Computed volume per atom, formation energy and maximum atomic spin moment for crystals of four elements

We used VASP with PBE to calculate the volume per atom, formation energy and maximum atomic spin moment of 13 crystals of four elements. The table shows the values. The mean atomic mass is not a calculated result. It follows from the formula.

| crystal | mean atomic mass (u) | volume per atom (Å³) | formation energy (eV/atom) | max. spin moment of an atom (μB) |
|---|---|---|---|---|
| Mn7Ru8OsSn8 (I4/mmm) | 97.21 | 18.02 | 0.124 | 3.5 |
| Mn3Ni12Pt8Si6 (Fm-3m) | 89.60 | 13.47 | −0.364 | 3.9 |
| LuCr2Fe2Ge2 (Pnnm) | 76.56 | 14.26 | −0.246 | 1.0 |
| Fe2CoNi3Pd2 (Pmm2) | 69.94 | 12.37 | −0.040 | 3.0 |
| CsKFe4As4 (Cmmm) | 69.51 | 21.21 | −0.275 | 0.9 |
| Ta2NbVC4 (P-6m2) | 69.22 | 11.11 | −0.173 | 0.6 |
| Sr2NiSiGe2 (Fddd) | 67.88 | 23.45 | −0.546 | 0.0 |
| AlFe2Ru4B2 (P4/mmm) | 62.73 | 11.64 | −0.278 | 2.8 |
| Ti2FeSnC (P4/mmm) | 56.46 | 14.17 | −0.405 | 1.9 |
| CuAgGeO3 (Pmm2) | 48.67 | 13.48 | −0.811 | 0.1 |
| Ba2Ca3Al8Fe (R3m) | 47.61 | 24.16 | −0.184 | 2.4 |
| Ti2CrCN2 (P3m1) | 31.29 | 9.47 | −1.083 | 2.1 |
| Li2Mn3SbO8 (C2/m) | 30.60 | 11.20 | −1.745 | 3.6 |

In general, a higher mean atomic mass goes with a higher formation energy, with some exceptions. Mn3Ni12Pt8Si6 and Ta2NbVC4 go against this tendency. The mean atomic mass of Mn3Ni12Pt8Si6 is higher (89.60 u against 69.22 u), yet its formation energy is lower (−0.364 eV/atom against −0.173 eV/atom). Sr2NiSiGe2 and Ba2Ca3Al8Fe are also an exception. Sr2NiSiGe2 has the higher mean atomic mass (67.88 u against 47.61 u), yet its formation energy is lower (−0.546 eV/atom against −0.184 eV/atom).